Below are 7 films with (110) faces that contain selenium with their surface energy, ionisation energy, band gap and electron affinity. The values come from calculations with r2SCAN, run in GPAW.

```
crystal        crystal structure    film  surface energy (J/m²)  ionisation energy (eV)  band gap (eV)  electron affinity (eV)
TlCuSe2(110)               I-42d   4.1 Å                  0.298                     5.0            0.4                     4.6
Cd3TeSe2(110)             Cmc2_1  13.0 Å                  0.275                     5.8            1.6                     4.2
GaAgSe2(110)               I-42d   8.4 Å                  0.346                     5.9            1.8                     4.1
CdSe(110)            zinc blende   6.5 Å                  0.394                     5.9            1.8                     4.0
LiGaSe2(110)               I-42d   6.2 Å                  0.472                     6.2            2.8                     3.3
SrSe(110)              rock salt  13.2 Å                  0.814                     4.3            2.4                     1.9
Li2Se(110)          antifluorite  12.8 Å                  0.492                     5.5            3.7                     1.8
```

Of these crystals, TlCuSe2(110) has the largest electron affinity, at 4.6 eV. Li2Se(110) has the smallest electron affinity, at 1.8 eV. Where the band gap is larger, the electron affinity is mostly smaller. LiGaSe2(110) and SrSe(110) go against this. The band gap of LiGaSe2(110) is larger, 2.8 eV against 2.4 eV. Yet its electron affinity is larger, 3.3 eV against 1.9 eV.